### Table of density and mean nearest-neighbour distance for crystals that contain gallium

For 13 crystals that contain gallium, the density and mean nearest-neighbour distance were calculated with PBE, using CP2K, and the results are collected in the table. The mean atomic mass in the table is not a calculated result but follows directly from the formula.

| crystal | structure | mean atomic mass (u) | density (g/cm³) | mean nearest-neighbour distance (Å) |
|---|---|---|---|---|
| GaAl3N4 | Pm | 25.84 | 3.9 | 1.909 |
| AlGa2N3 | P3m1 | 34.74 | 5.0 | 1.937 |
| Al2GaInN4 | P-42m | 36.82 | 5.0 | 1.963 |
| GaAlN2 | P4/mmm | 31.18 | 5.7 | 2.091 |
| VGaGeC | R3m | 51.33 | 5.4 | 2.115 |
| YGa3N4 | Pm-3m | 44.26 | 6.3 | 2.263 |
| YGaN2 | R-3m | 46.66 | 6.3 | 2.282 |
| AlGa2As2P | Imm2 | 57.87 | 4.2 | 2.427 |
| AlGaSbP | P3m1 | 62.36 | 4.1 | 2.476 |
| Ga2In2BiP3 | Cm | 83.87 | 5.2 | 2.501 |
| AlGaSbAs | Pm | 73.35 | 4.5 | 2.548 |
| Al3Ga2InSb6 | P1 | 88.81 | 4.7 | 2.708 |
| LiGaInPt | F-43m | 96.64 | 9.6 | 2.790 |

Of all crystals in the table, LiGaInPt has the highest density, at 9.6 g/cm³, and GaAl3N4 the lowest, at 3.9 g/cm³. Between the mean nearest-neighbour distance and the density, no consistent trend can be seen here.